Distance to the site's neighbours and substitution energy of niobium-doped crystals

The table below lists the distance to the site's neighbours and substitution energy of 9 niobium-doped crystals, calculated with r2SCAN in the unnamed plane-wave code.

<table>
<tr><th>crystal</th><th>crystal structure</th><th>defect</th><th>mean distance to neighbours (Å)</th><th>substitution energy (eV)</th></tr>
<tr><td>Ta5Te2</td><td>–</td><td>Nb-doped, sheet, cell of 28 atoms</td><td>3.08</td><td>-0.03</td></tr>
<tr><td>TaV4Cr</td><td>F-43m</td><td>Nb-doped, cell of 24 atoms</td><td>2.92</td><td>0.27</td></tr>
<tr><td>TiAl3</td><td>Cu3Au type</td><td>Nb-doped, cell of 32 atoms</td><td>2.81</td><td>0.37</td></tr>
<tr><td>Sc7P3</td><td>P6_3mc</td><td>Nb-doped, cell of 40 atoms</td><td>2.65</td><td>0.18</td></tr>
<tr><td>WSi2</td><td>P6_222</td><td>Nb-doped, cell of 27 atoms</td><td>2.63</td><td>-0.96</td></tr>
<tr><td>ZrN</td><td>rock salt</td><td>Nb-doped, cell of 32 atoms</td><td>2.30</td><td>1.61</td></tr>
<tr><td>ZrHf3Mo2N6</td><td>R3</td><td>Nb-doped, cell of 48 atoms</td><td>2.28</td><td>0.27</td></tr>
<tr><td>WMoN2</td><td>Pmc2_1</td><td>Nb-doped, cell of 32 atoms</td><td>2.22</td><td>-1.26</td></tr>
<tr><td>ZrTi3O8</td><td>Pm</td><td>Nb-doped, cell of 24 atoms</td><td>1.94</td><td>1.87</td></tr>
</table>

Of all entries, Nb-doped ZrTi3O8 has the highest substitution energy (1.87 eV), while Nb-doped WMoN2 has the lowest (-1.26 eV). In this table, the substitution energy and the distance to the site's neighbours show no clear relation.

Keep in mind that these are neutral defects, and that their energies assume atoms are exchanged with the pure elements.